Listed below are the degree of spin polarisation near the Fermi level, density of states near the Fermi level and maximum atomic spin moment of 13 crystals that contain iron, as obtained from calculations at the r2SCAN level with VASP. The geometries were taken from an earlier relaxation with PBEsol. Unlike the other columns, the mean atomic mass is not a result of the calculations but is obtained from the formula of each crystal.

| crystal | structure | degree of spin polarisation (%) | DOS within 0.2 eV of the Fermi level (states/eV per atom) | mean atomic mass (u) | max. spin moment of an atom (μB) |
|---|---|---|---|---|---|
| CrFeN2 | P-4m2 | 9.1 | 0.5 | 33.96 | 1.8 |
| La2MnFeO6 | R-3 | 100.0 | 0.2 | 48.46 | 3.9 |
| FeHSe2 | Cmcm | 24.8 | 0.4 | 53.70 | 1.5 |
| Fe3CoNi2 | P3m1 | 63.8 | 0.7 | 57.31 | 2.9 |
| Fe3Co5 | Pmm2 | 75.2 | 1.0 | 57.78 | 2.7 |
| FeCo7 | P4/mmm | 64.0 | 0.7 | 58.55 | 2.8 |
| FeCoCu | P3m1 | 73.0 | 1.0 | 59.44 | 2.7 |
| MnFeCoGe | F-43m | 82.8 | 0.5 | 60.59 | 3.0 |
| YNbFe4 | F-43m | 1.5 | 0.6 | 67.53 | 2.3 |
| LaFeNi4 | P-6m2 | 53.5 | 0.7 | 71.59 | 2.9 |
| Fe7W | Im-3m | 16.7 | 0.5 | 71.84 | 2.6 |
| FeRh | CsCl type | 80.3 | 0.8 | 79.38 | 3.4 |
| Fe3Ni2Pt | P3m1 | 65.9 | 0.7 | 80.00 | 3.1 |

Crystals with a larger maximum atomic spin moment tend to have a higher degree of spin polarisation near the Fermi level as well, although the trend is not without exceptions. One departure from the trend concerns Fe3CoNi2 and Fe3Co5. With 2.9 μB against 2.7 μB, Fe3CoNi2 has the larger maximum atomic spin moment, but its degree of spin polarisation near the Fermi level (63.8 %) is lower than that of Fe3Co5 (75.2 %).

Of the crystals in the table, 5 contain cobalt. Their degree of spin polarisation near the Fermi level averages 71.8 %, against 44.0 % for the others. La2MnFeO6 shows the highest degree of spin polarisation near the Fermi level in the set, 100.0 %, while the lowest degree of spin polarisation near the Fermi level, 1.5 %, is found for YNbFe4.